Crystals that contain titanium compared by formation energy, mean nearest-neighbour distance and density

The formation energy, mean nearest-neighbour distance and density listed here for 11 crystals that contain titanium are calculated values (r2SCAN, VASP). Unlike the other columns, the mean atomic mass is fixed by the formula alone.

```
crystal,structure,mean atomic mass (u),formation energy (eV/atom),mean nearest-neighbour distance (Å),density (g/cm³)
TiC3O8,C2,18,-1.50,1.414,3.3
TiWSi2,Pmm2,72,-0.26,2.604,8.2
Hf2TiNbO8,Cm,52,-3.46,2.006,6.6
BaTiS3,P6_3/mmc,56,-1.95,2.619,4.0
Ca2Ti2O5,P4/mmm,28,-3.18,2.095,3.9
TiMoSiGe,P-6m2,61,-0.27,2.582,6.6
HfTiSi2Ge2,F222,71,-0.42,2.623,7.5
Sr2ZrTiO6,P4/mmm,41,-3.53,2.151,5.2
Ti3SiGe4,P3m1,58,0.37,2.473,3.9
HfTi2MoSi4,Pmmm,60,-0.37,2.585,6.6
TiNbWN3,Pm,61,-1.25,2.159,9.9
```

Crystals with a larger mean nearest-neighbour distance tend to have a higher mean atomic mass. An exception: BaTiS3 has a larger mean nearest-neighbour distance than TiNbWN3 (2.619 Å against 2.159 Å), yet its mean atomic mass is lower (56 u against 61 u). No crystal in the table exceeds HfTiSi2Ge2 in mean nearest-neighbour distance (2.623 Å), and none falls below TiC3O8 (1.414 Å).